Below are SevenNet-l3i5 results for 13 crystals of space group P2/m that contain nitrogen. The calculations were run in SevenNet and give the density, lattice parameter b and lattice parameter a of each crystal.

| crystal | density (g/cm³) | b (Å) | a (Å) |
|---|---|---|---|
| TiMo3N4 | 8.1 | 2.86 | 4.97 |
| HfTiCr2N4 | 8.4 | 3.08 | 4.97 |
| HfTiV2N4 | 8.2 | 3.04 | 5.17 |
| HfTiTa2N4 | 12.4 | 3.10 | 5.36 |
| Sc2AlInN4 | 5.3 | 3.19 | 5.42 |
| YScGaInN4 | 6.2 | 3.31 | 5.58 |
| YSc4GaN6 | 4.9 | 3.22 | 5.58 |
| Zr6HfTiN8 | 7.7 | 3.22 | 5.59 |
| Y2ScAlN4 | 5.1 | 3.28 | 5.67 |
| YScIn2N4 | 6.6 | 3.36 | 5.69 |
| YSc2N3 | 4.8 | 3.30 | 5.71 |
| Y3Sc2AlN6 | 5.1 | 3.30 | 5.74 |
| Zr3Hf2Ti3N8 | 8.2 | 3.16 | 6.33 |

Crystals with a larger lattice parameter b tend to have a larger lattice parameter a. The trend is not strict. Compare YScGaInN4 with Zr3Hf2Ti3N8. The lattice parameter b is 3.31 Å for YScGaInN4 and 3.16 Å for Zr3Hf2Ti3N8. The lattice parameter a, however, is 5.58 Å for YScGaInN4 and 6.33 Å for Zr3Hf2Ti3N8, so that of YScGaInN4 is smaller.

Some of these crystals exist only on paper. Calculations of this kind do not show whether all of them can be made.